## Density of states near the Fermi level, maximum atomic spin moment and degree of spin polarisation near the Fermi level for a set of crystals of three elements

Calculated values of the density of states near the Fermi level, maximum atomic spin moment and degree of spin polarisation near the Fermi level follow for 11 crystals of three elements. The method is PBEsol, and the program is VASP.

| crystal | DOS within 0.2 eV of the Fermi level (states/eV per atom) | max. spin moment of an atom (μB) | degree of spin polarisation (%) |
|---|---|---|---|
| Al2FeIr (Heusler) | 0.7 | 0.207 | 25 |
| GaCoCu2 (P4mm) | 0.5 | 0.279 | 10 |
| NiBiO3 (Imma) | 0.4 | 0.298 | 11 |
| TmNiBi (half-Heusler) | 3.3 | 1.462 | 88 |
| ScCrGe2 (Cmcm) | 0.8 | 1.614 | 7 |
| ZrMnGa2 (Cmmm) | 0.6 | 2.729 | 2 |
| Mn2Ni3Ir3 (P4mm) | 0.9 | 2.783 | 18 |
| Nd3InN (Pm-3m) | 6.1 | 3.124 | 88 |
| MnFePt2 (I-4m2) | 0.8 | 3.339 | 56 |
| MgFeO2 (R-3m) | 0.4 | 3.542 | 100 |
| Mn2NiPt (Cmmm) | 0.6 | 3.592 | 31 |

For these crystals, the degree of spin polarisation near the Fermi level gives no clear indication of the density of states near the Fermi level.